## Crystals of space group I-4 that contain oxygen compared by band gaps

Take 11 crystals of space group I-4 that contain oxygen. Their band gaps were worked out with r2SCAN in VASP, and that is what the table shows. All crystal structures had been relaxed with PBE before these calculations were run. Keep in mind that the mean atomic mass is fixed by the formula and isn't calculated.

```json
[
  {"crystal": "SiO2", "mean atomic mass (u)": 20.03, "band gap (eV)": 6.3},
  {"crystal": "LiCdPO4", "mean atomic mass (u)": 30.62, "band gap (eV)": 3.7},
  {"crystal": "Hf2VAlO8", "mean atomic mass (u)": 46.91, "band gap (eV)": 2.0},
  {"crystal": "Ba2WMoO8", "mean atomic mass (u)": 56.87, "band gap (eV)": 4.5},
  {"crystal": "Cr2AgBiO8", "mean atomic mass (u)": 45.74, "band gap (eV)": 1.5},
  {"crystal": "LiScZrHfO6", "mean atomic mass (u)": 41.76, "band gap (eV)": 3.5},
  {"crystal": "SrZrTiPbO6", "mean atomic mass (u)": 52.99, "band gap (eV)": 2.9},
  {"crystal": "BaSrRuPbO6", "mean atomic mass (u)": 62.92, "band gap (eV)": 0.0},
  {"crystal": "Ti2VAlO8", "mean atomic mass (u)": 25.14, "band gap (eV)": 1.8},
  {"crystal": "LiYZrHfO6", "mean atomic mass (u)": 46.16, "band gap (eV)": 4.5},
  {"crystal": "LiLaZrHfO6", "mean atomic mass (u)": 51.16, "band gap (eV)": 4.3}
]
```

If you run down the column, SiO2 has the largest band gap at 6.3 eV, and BaSrRuPbO6 has the smallest at 0.0 eV. Sorting by band gap leaves the mean atomic masses scattered, so for this set there is no clear link between them. For LiScZrHfO6 3.5 eV, LiYZrHfO6 4.5 eV, LiLaZrHfO6 4.3 eV, where one element moves down a group and nothing else changes, the band gap is not monotonic.